**A table of formation energy and volume per atom for crystals that contain praseodymium**

The table below collects the formation energy and volume per atom for 9 crystals that contain praseodymium, computed with PBE in VASP 6.6.1. The mean atomic mass column isn't a calculated result, since it simply follows from the formula. Measured volumes are usually a little smaller than those from PBE, so its densities are slightly too low.

```
crystal       structure  formation energy (eV/atom)  mean atomic mass (u)  volume per atom (Å³)
Pr3Ga2Ni2          Pbcm                       −0.48                    97                  22.0
PrCr4In8         I4/mmm                        0.10                    97                  21.7
PrTbCr7P4        Pmn2_1                       −0.53                    61                  14.9
PrCrRe3Si2         Pnnm                       −0.35                   115                  16.6
Pr2Mn3Ge           Ama2                       −0.04                    87                  19.4
Pr3NiRu          P6_3/m                       −0.13                   116                  26.2
PrMnCo8Ge2     I4_1/amd                       −0.15                    68                  13.2
Pr4MgNi           F-43m                       −0.15                   108                  29.5
Pr6MnCd16Pt7      Fm-3m                       −0.41                   135                  21.9
```

Here the formation energy doesn't say much about the volume per atom, and the two don't line up in any clear way. Nothing in the table has a formation energy above that of PrCr4In8, 0.10 eV/atom, or below that of PrTbCr7P4, −0.53 eV/atom.